For 11 crystals of space group I-42d I ran SevenNet-l3i5 calculations in SevenNet 0.13.0 to get the density and bulk modulus. The values are in the table.

| crystal | density (g/cm³) | bulk modulus (GPa) |
|---|---|---|
| In2SnTe | 5.113 | 30.77 |
| MnCdTe2 | 5.128 | 39.99 |
| CdSiSb2 | 5.082 | 41.45 |
| CdSnAs2 | 5.363 | 47.94 |
| CdSiAs2 | 4.851 | 57.18 |
| MgSiAs2 | 3.484 | 58.03 |
| Ga2AsP | 4.601 | 66.90 |
| MgSiP2 | 2.237 | 69.45 |
| CuGeP2 | 4.295 | 91.50 |
| Mg2GeO4 | 3.506 | 94.41 |
| MgSiN2 | 3.089 | 176.50 |

- Where the density is higher, the bulk modulus is usually lower. The rule is not strict.
- CdSnAs2 and In2SnTe do not fit the trend: density 5.363 g/cm³ against 5.113 g/cm³, yet bulk modulus 47.94 GPa against 30.77 GPa, so the bulk modulus of CdSnAs2 is higher.
- The density runs from 2.237 g/cm³ for MgSiP2 up to 5.363 g/cm³ for CdSnAs2.